Crystals of four elements: net spin moment per atom, degree of spin polarisation near the Fermi level and density

The table lists the net spin moment per atom, degree of spin polarisation near the Fermi level and density of 9 crystals of four elements, calculated with PBE in VASP 6.6.1.

| crystal | structure | net moment per atom (μB) | degree of spin polarisation (%) | density (g/cm³) |
|---|---|---|---|---|
| ZrTiNbO6 | P3m1 | 0.1 | 99.17 | 5.82 |
| LaSmCrGa6 | F-43m | 0.8 | 68.53 | 6.96 |
| LuMnAg2O4 | C2/m | 0.5 | 98.22 | 7.48 |
| YZrFe2Co2 | Imm2 | 0.8 | 45.28 | 7.60 |
| LaYV2O6 | P4/mmm | 0.3 | 53.32 | 6.12 |
| LaFe2SbO6 | R3 | 0.6 | 99.92 | 6.46 |
| NdCoNi2B4 | Pm | 0.4 | 30.38 | 7.15 |
| Ca2LaIrO6 | R-3 | 0.2 | 91.42 | 5.84 |
| MnCoNi3Pd3 | P4mm | 1.0 | 64.79 | 9.72 |

Crystals with a larger net spin moment per atom mostly have a higher density as well. LaSmCrGa6 and LuMnAg2O4 break the pattern. LaSmCrGa6 has the larger net spin moment per atom, 0.8 μB to 0.5 μB, but its density is lower, 6.96 g/cm³ to 7.48 g/cm³. The highest density in the table belongs to MnCoNi3Pd3 (9.72 g/cm³), the lowest to ZrTiNbO6 (5.82 g/cm³). Averaged over the 3 crystals that contain cobalt, the density is 8.16 g/cm³. For the rest it is 6.45 g/cm³.